Here are the density and volume per atom I calculated for 11 crystals that contain potassium, using PET-MAD-S 1.6 as implemented in UPET. The mean atomic mass is listed only for reference, since it follows from the formula rather than from the calculations.

| crystal | mean atomic mass (u) | density (g/cm³) | volume per atom (Å³) |
|---|---|---|---|
| KSr2AsI2 (P-6m2) | 91 | 3.9 | 38.106 |
| KYCdAs2 (Cmc2_1) | 78 | 4.8 | 26.852 |
| K6Au2Si5Ge3 (Pm) | 62 | 3.5 | 29.506 |
| KLiBr2 (P4/mmm) | 51 | 3.2 | 26.473 |
| K5Br2Cl3 (C2/m) | 46 | 2.3 | 33.025 |
| K4ScTaCl12 (R-3m) | 45 | 2.6 | 28.654 |
| K2Li2AsBr (R3m) | 41 | 2.0 | 33.727 |
| K2LiAs (P6_3/mmc) | 40 | 2.2 | 29.730 |
| K2S3 (Cmc2_1) | 35 | 2.1 | 27.240 |
| K2ClF (P4/mmm) | 33 | 2.1 | 26.080 |
| K3SiF7 (P4/mbm) | 25 | 2.9 | 14.590 |

The density ranges from 2.0 g/cm³ for K2Li2AsBr up to 4.8 g/cm³ for KYCdAs2. The mean atomic mass and the density broadly go together here, so that a higher mean atomic mass usually comes with a higher density. Not every pair fits, though. K2Li2AsBr has a mean atomic mass of 41 u and K3SiF7 one of 25 u, so K2Li2AsBr is the one with the higher mean atomic mass, and still its density of 2.0 g/cm³ is lower than the 2.9 g/cm³ of K3SiF7. The lower density of K2Li2AsBr compared with K3SiF7, despite its heavier atoms, comes down to volume. Each atom takes up 33.727 Å³, against 14.590 Å³ for K3SiF7, and since density is mean atomic mass over volume per atom, that is the whole explanation.

Whether all of these crystals can be made is not something these calculations can tell, and some of them exist only on paper so far.